For 8 crystals that contain potassium, the table reports the band gap, bulk modulus and shear modulus. These are calculated values: VASP 6.6.1 was used with PBE throughout. The column with the mean atomic mass is derived from the formula of each crystal rather than calculated.

```
crystal,structure,band gap (eV),bulk modulus (GPa),shear modulus (GPa),mean atomic mass (u)
KPb2,cubic Laves,0.000,22.53,6.7,151.2
CsKAu2,P4/mmm,0.266,12.68,6.5,141.5
CsKNa2Au4,Pmmm,0.000,18.41,10.1,125.7
K2Sn2SbAs,P3m1,0.255,22.48,13.5,85.4
K3NaTe2,P-4m2,2.033,14.10,5.3,65.9
KLaZr2O6,Fm-3m,2.456,158.01,85.5,45.6
K4SnS4,P-43m,1.806,16.26,7.8,44.8
K4Li2AsP,Amm2,0.758,17.06,8.8,34.5
```

As a general tendency, the band gap is smaller where the mean atomic mass is higher. Compare K3NaTe2 with K4Li2AsP. Although K3NaTe2 has the higher mean atomic mass (65.9 u, against 34.5 u for K4Li2AsP), its band gap of 2.033 eV is larger than the 0.758 eV of K4Li2AsP. It is common for PBE to give band gaps that are smaller than those found in measurements.